Here we look at 15 point defects in crystals that contain carbon. Their substitution energy and maximum gap near the Fermi level were calculated in VASP 6.6.1 with r2SCAN, and the table below shows the results.

\begin{tabular}{lrrrr}
\hline
crystal & crystal structure & defect & substitution energy (eV) & max. gap near the Fermi level (eV) \\
\hline
ScAlCO & R-3m & N-doped, cell of 32 atoms & -1.9 & 0.76 \\
HfSi4C5 & I-4 & N-doped, cell of 40 atoms & -0.4 & 2.00 \\
GeC & P3m1 & Al-doped, cell of 30 atoms & 0.0 & 2.10 \\
AgBC4N4 & P-43m & Ga-doped, cell of 40 atoms & 1.1 & 4.44 \\
SiSn5C6 & P31m & P-doped, cell of 36 atoms & 1.3 & 1.44 \\
SrCO3 & R-3c & Mg-doped, cell of 40 atoms & 1.6 & 5.00 \\
TiSi4C5 & Cm & Al-doped, cell of 30 atoms & 1.6 & 1.58 \\
KCSN & Pbcm & P-doped, cell of 32 atoms & 1.8 & 3.07 \\
CdCN2 & R-3m & Al-doped, cell of 64 atoms & 2.7 & 2.26 \\
CaZnC2O6 & R-3 & Ga-doped, cell of 40 atoms & 2.8 & 4.18 \\
MnCN2 & R-3m & As-doped, cell of 32 atoms & 3.5 & 1.43 \\
Sc4C3 & I-43d & Ag-doped, cell of 28 atoms & 4.2 & 0.65 \\
SiC & wurtzite & Zn-doped, cell of 36 atoms & 4.5 & 2.44 \\
TiSiC2 & P3m1 & Bi-doped, cell of 36 atoms & 4.6 & 1.14 \\
CaCdC2O6 & R-3 & Ag-doped, cell of 40 atoms & 7.9 & 3.48 \\
\hline
\end{tabular}

Knowing the maximum gap near the Fermi level of a crystal here tells you little about its substitution energy, since the two show no clear connection.

All defects here are neutral, and their energies refer to atoms exchanged with the pure elements.